## Computed density, mean nearest-neighbour distance and formation energy of crystals of four elements

This table gives the density, mean nearest-neighbour distance and formation energy of 10 crystals of four elements. Every value was computed with MACE-MPA-0 using MACE.

| crystal | density (g/cm³) | mean nearest-neighbour distance (Å) | formation energy (eV/atom) |
|---|---|---|---|
| AlGa2BN4 (P3m1) | 4.856 | 1.7878 | -0.6527 |
| NaCu3SO (R3m) | 3.853 | 1.9487 | -0.5462 |
| YAl2BiO6 (R32) | 6.859 | 2.0061 | -2.8168 |
| SrHf2SnO6 (Pmm2) | 7.557 | 2.1230 | -3.0934 |
| YSc4In3N8 (Pm) | 6.053 | 2.2704 | -1.0628 |
| Mn4FeCoGe2 (P-4m2) | 8.390 | 2.4799 | -0.1339 |
| Ga2In2As3P (R3m) | 5.000 | 2.5125 | -0.2818 |
| HfTiTa2Si4 (R3m) | 8.562 | 2.5505 | -0.3045 |
| Hf3TaNbMn (R3m) | 12.543 | 2.5839 | 0.1925 |
| Hg4Te2SeS (Pm) | 7.320 | 2.7108 | -0.1600 |

In general, a higher formation energy goes with a larger mean nearest-neighbour distance in this table. For AlGa2BN4 (formation energy -0.6527 eV/atom, mean nearest-neighbour distance 1.7878 Å) and SrHf2SnO6 (formation energy -3.0934 eV/atom, mean nearest-neighbour distance 2.1230 Å), the tendency fails: the higher formation energy belongs to AlGa2BN4, yet its mean nearest-neighbour distance is smaller. Mean formation energy: -2.1521 eV/atom for the 3 crystals that contain oxygen, -0.3433 eV/atom for the others.